Computed formation energy and density of states near the Fermi level of crystals that contain tungsten

Here we have 10 crystals that contain tungsten. Their formation energy and density of states near the Fermi level were computed with AM05, using VASP. The mean atomic mass simply comes from the formula and is not an output of the calculations.

| crystal | structure | mean atomic mass (u) | formation energy (eV/atom) | DOS within 0.2 eV of the Fermi level (states/eV per atom) |
|---|---|---|---|---|
| W3Si5Ge | Cm | 85.0 | -0.42 | 0.1 |
| WMoSiC | P3m1 | 80.0 | -0.12 | 0.3 |
| Al5CoW2 | P4/mmm | 70.2 | -0.08 | 0.4 |
| Nb3W5 | R32 | 149.7 | 0.08 | 0.8 |
| WMo | P4/nmm | 139.9 | -0.01 | 0.5 |
| TaWMo | P3m1 | 153.6 | -0.10 | 0.5 |
| Ba2MgWS6 | Fm-3m | 67.5 | -1.17 | 0.2 |
| HfW2C3 | P-3m1 | 97.0 | -0.24 | 0.4 |
| WMo | Cmmm | 139.9 | -0.01 | 0.5 |
| Ta3W5 | Pmmm | 182.8 | -0.08 | 0.5 |

The highest density of states near the Fermi level in the table belongs to Nb3W5 (0.8 states/eV per atom), the lowest to W3Si5Ge (0.1 states/eV per atom). If you compare crystals two at a time, the one with the higher density of states near the Fermi level mostly also has the higher formation energy. Look at TaWMo and Al5CoW2 to see that the rule is not strict: TaWMo has a higher density of states near the Fermi level (0.5 states/eV per atom against 0.4 states/eV per atom), but a lower formation energy (-0.10 eV/atom against -0.08 eV/atom).